The table lists the substitution energy, distance to the site's neighbours and change in volume per atom of 16 antimony-doped crystals, calculated with PBE+D3(BJ) in VASP.

```json
[
  {"crystal": "TiPtSe4", "crystal structure": "P-3m1", "defect": "Sb-doped, cell of 24 atoms", "substitution energy (eV)": 2.674, "mean distance to neighbours (Å)": 2.74, "change in volume (%)": 2.554},
  {"crystal": "WMoSe3S", "crystal structure": "P3m1", "defect": "Sb-doped, cell of 36 atoms", "substitution energy (eV)": 4.409, "mean distance to neighbours (Å)": 2.67, "change in volume (%)": 2.598},
  {"crystal": "PdBi2", "crystal structure": "I4/mmm", "defect": "Sb-doped, −1.2% biaxial strain in the (001) plane, cell of 27 atoms", "substitution energy (eV)": -0.010, "mean distance to neighbours (Å)": 3.32, "change in volume (%)": -0.420},
  {"crystal": "TaNbSe3S", "crystal structure": "P3m1", "defect": "Sb-doped, cell of 24 atoms", "substitution energy (eV)": 3.512, "mean distance to neighbours (Å)": 2.76, "change in volume (%)": 3.964},
  {"crystal": "HfTiSe3S", "crystal structure": "P3m1", "defect": "Sb-doped, cell of 24 atoms", "substitution energy (eV)": 1.803, "mean distance to neighbours (Å)": 2.81, "change in volume (%)": 0.327},
  {"crystal": "ZrSnTe4", "crystal structure": "P-3m1", "defect": "Sb-doped, cell of 24 atoms", "substitution energy (eV)": 0.362, "mean distance to neighbours (Å)": 2.97, "change in volume (%)": -0.099},
  {"crystal": "PtTeS", "crystal structure": "P-3m1", "defect": "Sb-doped, cell of 24 atoms", "substitution energy (eV)": 0.028, "mean distance to neighbours (Å)": 2.68, "change in volume (%)": -0.541},
  {"crystal": "NbMo3S8", "crystal structure": "Pmm2", "defect": "Sb-doped, cell of 24 atoms", "substitution energy (eV)": 2.156, "mean distance to neighbours (Å)": 2.83, "change in volume (%)": 2.477},
  {"crystal": "MoSe2", "crystal structure": "P6_3/mmc", "defect": "Sb-doped, cell of 24 atoms", "substitution energy (eV)": 1.885, "mean distance to neighbours (Å)": 2.75, "change in volume (%)": 0.315},
  {"crystal": "In4Te2SeS", "crystal structure": "P3m1", "defect": "Sb-doped, cell of 32 atoms", "substitution energy (eV)": 1.575, "mean distance to neighbours (Å)": 2.80, "change in volume (%)": 1.893},
  {"crystal": "PtSn3Se8", "crystal structure": "P2/m", "defect": "Sb-doped, cell of 24 atoms", "substitution energy (eV)": 0.725, "mean distance to neighbours (Å)": 2.78, "change in volume (%)": 0.177},
  {"crystal": "WMoTeS3", "crystal structure": "P3m1", "defect": "Sb-doped, cell of 36 atoms", "substitution energy (eV)": 4.099, "mean distance to neighbours (Å)": 2.81, "change in volume (%)": 2.066},
  {"crystal": "WMoTe2S2", "crystal structure": "P3m1", "defect": "Sb-doped, cell of 24 atoms", "substitution energy (eV)": 0.897, "mean distance to neighbours (Å)": 2.78, "change in volume (%)": -0.312},
  {"crystal": "WMoS4", "crystal structure": "R3m", "defect": "Sb-doped, cell of 24 atoms", "substitution energy (eV)": 2.463, "mean distance to neighbours (Å)": 2.76, "change in volume (%)": 2.447},
  {"crystal": "Sn2Se3S", "crystal structure": "P3m1", "defect": "Sb-doped, cell of 24 atoms", "substitution energy (eV)": 0.721, "mean distance to neighbours (Å)": 2.76, "change in volume (%)": 0.059},
  {"crystal": "TiSn3Se8", "crystal structure": "P-3m1", "defect": "Sb-doped, cell of 36 atoms", "substitution energy (eV)": 0.711, "mean distance to neighbours (Å)": 2.75, "change in volume (%)": 0.417}
]
```

The highest substitution energy in the table belongs to Sb-doped WMoSe3S (4.409 eV), the lowest to Sb-doped PdBi2 (-0.010 eV). Crystals with a higher substitution energy tend to have a larger change in volume per atom as well. Compare Sb-doped WMoTe2S2 and Sb-doped TiSn3Se8: Sb-doped WMoTe2S2 has the higher substitution energy, 0.897 eV against 0.711 eV, yet its change in volume per atom of -0.312 % is smaller than the 0.417 % found for Sb-doped TiSn3Se8. A further case is Sb-doped MoSe2 against Sb-doped In4Te2SeS. With 1.885 eV, Sb-doped MoSe2 has the higher substitution energy (against 1.575 eV), but its change in volume per atom is smaller, at 0.315 % compared with 1.893 %. Mean substitution energy: 2.967 eV for the 4 crystals that contain tungsten, 1.345 eV for the others.

All defects are taken as neutral. Their energies refer to atoms exchanged with the pure elements.